Gap between filled and empty levels, maximum shift of a host atom and outward shift of the neighbours across a set of point defects in crystals that contain selenium

Below, 7 point defects in crystals that contain selenium are compared by their gap between filled and empty levels, maximum shift of a host atom and outward shift of the neighbours, each calculated with GFN1-xTB as implemented in tblite.

```
crystal,crystal structure,defect,gap between filled and empty levels (eV),max. shift of a host atom (Å),mean outward shift of neighbours (Å)
WMo3Se8,Pmm2,"W-on-Mo antisite (site 1 of 3), cell of 24 atoms",1.182,0.04,-0.040
W4SeS7,Pm,"S vacancy (site 1 of 7), cell of 23 atoms",0.280,0.08,-0.059
WSeS,P3m1,"S vacancy (site 4 of 4), cell of 35 atoms",0.482,0.13,-0.103
WMoSe4,P-6m2,"Mo vacancy, −1.2% biaxial strain in the (0001) plane, cell of 23 atoms",0.000,0.29,-0.176
WSe2,P6_3/mmc,"W vacancy, −3% biaxial strain in the (0001) plane, cell of 23 atoms",0.000,0.17,-0.161
W2SeS3,P3m1,"Se-on-W antisite (next to 3 S and 3 Se), cell of 24 atoms",0.205,0.11,0.002
W2Se3S,P3m1,"Se-on-S antisite, cell of 24 atoms",1.322,0.02,0.021
```

There is a general trend for the gap between filled and empty levels to be smaller where the maximum shift of a host atom is larger. The S vacancy in WSeS does not fit this tendency: its maximum shift of a host atom is larger than that of the S vacancy in W4SeS7 (0.13 Å against 0.08 Å), yet its gap between filled and empty levels is larger (0.482 eV against 0.280 eV).